The electron affinity, ionisation energy and band gap of 10 single layers are given in the table below. None of these values is measured: each was calculated with optB86b-vdW in VASP. Before these calculations, the structures were relaxed using a different method, rev-vdW-DF2.

| crystal | electron affinity (eV) | ionisation energy (eV) | band gap (eV) |
|---|---|---|---|
| BN | 1.732 | 5.9 | 4.209 |
| Ge2SeS | 3.389 | 4.8 | 1.393 |
| GeS | 3.469 | 5.1 | 1.595 |
| GeSe | 3.483 | 4.6 | 1.130 |
| WTeSe | 3.807 | 5.0 | 1.185 |
| MoTe2 | 3.953 | 5.1 | 1.106 |
| MoTeSe | 4.032 | 5.2 | 1.158 |
| GeSnSb4Te8 | 4.348 | 4.9 | 0.552 |
| PtSeS | 4.602 | 6.1 | 1.449 |
| ZrSe2 | 5.274 | 5.7 | 0.443 |

The data suggest that the electron affinity tends to decrease as the band gap increases, even if not every crystal follows this. PtSeS goes against this. Its band gap is larger than that of GeSe (1.449 eV against 1.130 eV), yet its electron affinity is larger (4.602 eV against 3.483 eV). The band gap is largest for BN, at 4.209 eV, and smallest for ZrSe2, at 0.443 eV.